Computed defect formation energy, outward shift of the neighbours and maximum shift of a host atom of point defects in crystals that contain chlorine

The table lists defect formation energy, outward shift of the neighbours and maximum shift of a host atom for 9 point defects in crystals that contain chlorine. I calculated every value with MACE-MPA-0+D3(BJ), running MACE.

```json
[
  {"crystal": "CaCl2", "crystal structure": "fluorite", "defect": "Ca vacancy, cell of 23 atoms", "defect formation energy (eV)": 0.8, "mean outward shift of neighbours (Å)": 0.052, "max. shift of a host atom (Å)": 0.052},
  {"crystal": "TiGaCl6", "crystal structure": "–", "defect": "Cl-on-Ga antisite, sheet, cell of 32 atoms", "defect formation energy (eV)": 2.4, "mean outward shift of neighbours (Å)": 0.523, "max. shift of a host atom (Å)": 0.548},
  {"crystal": "MgCl2", "crystal structure": "CdI2 type", "defect": "Cl vacancy, +1% biaxial strain in the (0001) plane, cell of 26 atoms", "defect formation energy (eV)": 0.4, "mean outward shift of neighbours (Å)": 0.202, "max. shift of a host atom (Å)": 0.203},
  {"crystal": "CuBiSCl2", "crystal structure": "Cmcm", "defect": "S vacancy, cell of 29 atoms", "defect formation energy (eV)": 2.9, "mean outward shift of neighbours (Å)": 0.573, "max. shift of a host atom (Å)": 0.972},
  {"crystal": "K4NaCl5", "crystal structure": "I4/m", "defect": "K vacancy, cell of 29 atoms", "defect formation energy (eV)": 3.7, "mean outward shift of neighbours (Å)": 0.128, "max. shift of a host atom (Å)": 0.214},
  {"crystal": "AlCl3", "crystal structure": "C2/m", "defect": "Cl vacancy (site 1 of 2), −1.5% biaxial strain in the (001) plane, cell of 31 atoms", "defect formation energy (eV)": 0.3, "mean outward shift of neighbours (Å)": 0.286, "max. shift of a host atom (Å)": 0.291},
  {"crystal": "Zn3CdCl8", "crystal structure": "R-3m", "defect": "Cd-on-Zn antisite, cell of 24 atoms", "defect formation energy (eV)": 0.0, "mean outward shift of neighbours (Å)": 0.129, "max. shift of a host atom (Å)": 0.142},
  {"crystal": "ScCl3", "crystal structure": "R-3", "defect": "Sc vacancy, +1.5% biaxial strain in the (0001) plane, cell of 31 atoms", "defect formation energy (eV)": 0.6, "mean outward shift of neighbours (Å)": 0.040, "max. shift of a host atom (Å)": 0.221},
  {"crystal": "Li6MgCl8", "crystal structure": "Fm-3m", "defect": "Cl vacancy (5-fold site), cell of 29 atoms", "defect formation energy (eV)": 3.6, "mean outward shift of neighbours (Å)": 0.179, "max. shift of a host atom (Å)": 0.181}
]
```

The largest maximum shift of a host atom belongs to the S vacancy in CuBiSCl2 (0.972 Å), while the Ca vacancy in CaCl2 has the smallest (0.052 Å). Crystals with a larger outward shift of the neighbours mostly have a larger maximum shift of a host atom as well, though not in every case. Compare the Cd-on-Zn antisite in Zn3CdCl8 with the Sc vacancy in ScCl3. The outward shift of the neighbours of the Cd-on-Zn antisite in Zn3CdCl8 is larger (0.129 Å against 0.040 Å), and still its maximum shift of a host atom of 0.142 Å is smaller than that of the Sc vacancy in ScCl3, which is 0.221 Å. For the defects, I assumed neutral charge, with energies given for exchange of atoms with the pure elements.